The values in the following table, the bulk modulus and longitudinal speed of sound of 10 crystals that contain oxygen, were obtained from SevenNet-l3i5 calculations in SevenNet 0.13.0.

```
crystal              bulk modulus (GPa)  longitudinal speed of sound (km/s)
BaCaHf2O6 (Pmm2)                 144.53                                 5.8
KLaHf2O6 (Pmm2)                  146.00                                 5.8
ZrGeO4 (Pc)                      185.88                                 7.2
BaSrLiReO6 (F-43m)                88.93                                 4.8
Hf2TiNbO8 (Cm)                   174.08                                 6.0
TaNbAg2O6 (R3)                   128.37                                 4.5
Ba2SrCdFe2O6 (C2/m)               77.73                                 4.9
La2ScInO6 (C2/m)                 141.65                                 5.9
La2AlBiO6 (R-3)                  111.44                                 4.8
BaSrTiNbO6 (F-43m)               158.09                                 6.8
```

At 185.88 GPa, the bulk modulus of ZrGeO4 is the highest in the table. At the other end stands Ba2SrCdFe2O6, whose bulk modulus of 77.73 GPa is the lowest. Crystals with a higher bulk modulus tend to have a higher longitudinal speed of sound as well.

TaNbAg2O6 and Ba2SrCdFe2O6 provide a counterexample. The bulk modulus of TaNbAg2O6 is higher (128.37 GPa against 77.73 GPa), but the longitudinal speed of sound of TaNbAg2O6 is lower (4.5 km/s against 4.9 km/s). If we separate the 3 crystals that contain strontium from the rest, their mean bulk modulus is 108.25 GPa, compared with 147.42 GPa for the rest.